The maximum atomic spin moment, substitution energy and density of states near the Fermi level of point defects in crystals that contain vanadium

This table contains 10 point defects in crystals that contain vanadium together with their maximum atomic spin moment, substitution energy and density of states near the Fermi level. None of the values were taken from elsewhere, since I calculated all of them with PBE+D3(BJ) in the unnamed code.

```
crystal  crystal structure                                                                defect  max. spin moment of an atom (μB)  substitution energy (eV)  DOS within 0.4 eV of the Fermi level (states/eV per atom)
VSnS4                 P2/m                                            Al-doped, cell of 24 atoms                              0.65                      -1.4                                                      0.445
VSe2             CdI2 type  Cl-doped, +1.5% biaxial strain in the (0001) plane, cell of 24 atoms                              0.88                      -0.8                                                      0.608
VMo3S8                Imm2                                            Sc-doped, cell of 24 atoms                              0.09                       0.1                                                      0.335
VMoTeS3               P3m1                                            Cr-doped, cell of 24 atoms                              0.56                       0.6                                                      0.416
VWSeS3                P3m1                                            As-doped, cell of 24 atoms                              0.59                       1.6                                                      0.482
VMoS4                P-6m2                                             P-doped, cell of 24 atoms                              0.63                       1.8                                                      0.411
NbVW2S8               Pmm2                                             P-doped, cell of 24 atoms                              0.71                       1.8                                                      0.417
ZrVS4                P-6m2    As-doped, +1% biaxial strain in the (0001) plane, cell of 24 atoms                              0.71                       2.5                                                      0.559
VWO4                 P-6m2                                            As-doped, cell of 24 atoms                              0.42                       4.4                                                      0.367
VWS4                 P-6m2                                            Sb-doped, cell of 24 atoms                              0.60                       5.4                                                      0.428
```

The density of states near the Fermi level ranges from 0.335 states/eV per atom for Sc-doped VMo3S8 to 0.608 states/eV per atom for Cl-doped VSe2. Crystals with a larger maximum atomic spin moment mostly have a higher density of states near the Fermi level as well, though this is a tendency and not a strict rule. For P-doped NbVW2S8 and As-doped VWSeS3, the relation is reversed. The maximum atomic spin moment of P-doped NbVW2S8 is larger (0.71 μB against 0.59 μB), but its density of states near the Fermi level is lower (0.417 states/eV per atom against 0.482 states/eV per atom). The 3 crystals that contain molybdenum have a mean density of states near the Fermi level of 0.387 states/eV per atom, while the others have a mean of 0.472 states/eV per atom. For the defects, which are neutral, the energies are calculated with the pure elements as the source and sink of atoms.